# Crystals of space group R-3m: volume per atom and minimum optical phonon frequency

Calculated volume per atom and minimum optical phonon frequency for 10 crystals of space group R-3m are given in the table. The calculations used MACE-MPA-0 as implemented in MACE.

| crystal | volume per atom (Å³) | min. optical phonon at Γ (cm⁻¹) |
|---|---|---|
| InAlN2 | 10.7 | 155.88 |
| ZrCuN2 | 11.0 | -88.41 |
| Ta5CN4 | 11.0 | -61.54 |
| Zr4Ti2NbN7 | 11.3 | 73.99 |
| TaNbC2 | 11.3 | 101.03 |
| Ni3Pd2 | 12.9 | 69.81 |
| AgAuPdBi | 20.0 | 27.99 |
| GaAs | 23.8 | 52.85 |
| CsIrS2 | 26.8 | -40.40 |
| Hg2BiBr | 30.8 | -36.72 |

In this set of crystals, the minimum optical phonon frequency and the volume per atom do not appear to be related in any clear way. The minimum optical phonon frequency ranges from -88.41 cm⁻¹ for ZrCuN2 to 155.88 cm⁻¹ for InAlN2.

For clarity, a negative value in the frequency column should be read as an imaginary frequency, which means the structure is not stable as given.